We use GPAW with PBE+D3 to calculate the minimum direct gap, electron affinity and ionisation energy of 7 single layers. The table shows the results. We first relax all structures with PBE+D3(BJ) and then carry out the calculations on them.

<table>
<tr><th>crystal</th><th>minimum direct gap (eV)</th><th>electron affinity (eV)</th><th>ionisation energy (eV)</th></tr>
<tr><td>As2Se3</td><td>1.0</td><td>4.1</td><td>4.9</td></tr>
<tr><td>LiBiCl4</td><td>3.1</td><td>4.3</td><td>7.2</td></tr>
<tr><td>Bi2Se3</td><td>1.3</td><td>5.0</td><td>5.9</td></tr>
<tr><td>InTe</td><td>1.7</td><td>3.6</td><td>5.2</td></tr>
<tr><td>Sb2Se3</td><td>0.9</td><td>4.1</td><td>5.0</td></tr>
<tr><td>ZnCdBr4</td><td>3.6</td><td>3.5</td><td>7.0</td></tr>
<tr><td>BiSbI6</td><td>2.5</td><td>3.9</td><td>6.2</td></tr>
</table>

As a rule, the table shows a higher ionisation energy for crystals whose minimum direct gap is larger. As2Se3 does not follow this trend. Its minimum direct gap is larger than that of Sb2Se3 (1.0 eV against 0.9 eV), but its ionisation energy is lower (4.9 eV against 5.0 eV).